The longitudinal speed of sound, elastic constant C44, formation energy and bulk modulus of crystals that contain lutetium

The 15 crystals that contain lutetium in the following table are characterised by their longitudinal speed of sound, elastic constant C44, formation energy and bulk modulus, each value being the result of a calculation with PET-OMAD-S in UPET 0.3.1.

| crystal | longitudinal speed of sound (km/s) | C44 (GPa) | formation energy (eV/atom) | bulk modulus (GPa) |
|---|---|---|---|---|
| Lu2ZnS4 (spinel) | 4.27 | 29 | -1.554 | 74.3 |
| LuYBiAs (R3m) | 3.37 | 49 | -1.089 | 60.9 |
| Lu2ScZn9 (P-3m1) | 3.92 | 31 | -0.200 | 77.2 |
| LuHg (CsCl type) | 2.90 | 38 | -0.572 | 75.4 |
| LuInN2 (P3m1) | 4.49 | 41 | -0.715 | 113.8 |
| LuRu2Sn (Heusler) | 4.65 | 72 | -0.412 | 161.6 |
| LuYGaN3 (P3m1) | 5.39 | 66 | -1.166 | 179.4 |
| Lu3ZrP4 (Pm-3m) | 4.35 | 27 | -1.403 | 87.8 |
| Lu2MgC2 (P-3m1) | 4.22 | 98 | 0.048 | 118.1 |
| LuTl3 (Cu3Au type) | 2.11 | 18 | -0.191 | 45.2 |
| Lu3InP (Pm-3m) | 3.73 | 20 | -0.641 | 70.5 |
| LuZnAlC2 (P-4m2) | 5.73 | 42 | 0.108 | 134.1 |
| LuYIn6 (P4/mmm) | 3.35 | 29 | -0.428 | 61.3 |
| Lu3InN4 (I4/mmm) | 5.06 | 144 | -1.167 | 123.8 |
| Lu3InC (Pm-3m) | 4.14 | 58 | -0.572 | 88.5 |

The bulk modulus broadly follows the longitudinal speed of sound, so that crystals whose longitudinal speed of sound is higher tend to have a bulk modulus that is higher too. Compare Lu2ZnS4 and Lu2ScZn9. Although the longitudinal speed of sound of Lu2ZnS4 is higher (4.27 km/s against 3.92 km/s), its bulk modulus (74.3 GPa) is lower than the 77.2 GPa of Lu2ScZn9. Grouping the crystals shows a mean bulk modulus of 139.0 GPa for the 3 that contain nitrogen, set against 87.9 GPa for all the others.